Calculation of maximum atomic spin moment and work function for films that contain tellurium

Calculated values of the maximum atomic spin moment and work function are reported here for 8 films that contain tellurium. All calculations were carried out in GPAW at the LDA level.

| crystal | crystal structure | film | max. spin moment of an atom (μB) | work function (eV) |
|---|---|---|---|---|
| CeTe(110) | CsCl type | 5.3 Å | 1.1 | 3.079 |
| MnZnTe2(001) | Pnnm | 4.2 Å | 3.8 | 5.135 |
| CeBi2Te3(110) | – | 8 Å, Bi at the surface | 0.5 | 4.436 |
| MnCdTe2(11-20) | P-3m1 | 8.1 Å | 4.0 | 5.048 |
| Mn3P2Te(100) | – | 8 Å, Te at the surface | 2.4 | 4.694 |
| Cr3Te(110) | Fm-3m | 8.3 Å | 1.1 | 4.312 |
| CrAgTeSe(11-20) | R3m | 5.6 Å | 2.9 | 5.052 |
| CeY2Te3(110) | – | 8 Å, Y at the surface | 0.7 | 3.336 |

For MnCdTe2(11-20) a maximum atomic spin moment of 4.0 μB was obtained, the largest in the set, and for CeBi2Te3(110) one of 0.5 μB, the smallest. A tendency is seen for the work function to rise with the maximum atomic spin moment: a larger maximum atomic spin moment mostly goes with a larger work function.

This tendency is not followed by CeTe(110) and CeBi2Te3(110). Although CeTe(110) has the larger maximum atomic spin moment (1.1 μB, compared with 0.5 μB for CeBi2Te3(110)), its work function of 3.079 eV is smaller than the 4.436 eV of CeBi2Te3(110). For the 3 entries that contain manganese, the mean maximum atomic spin moment comes to 3.4 μB. The other entries give a mean of 1.3 μB.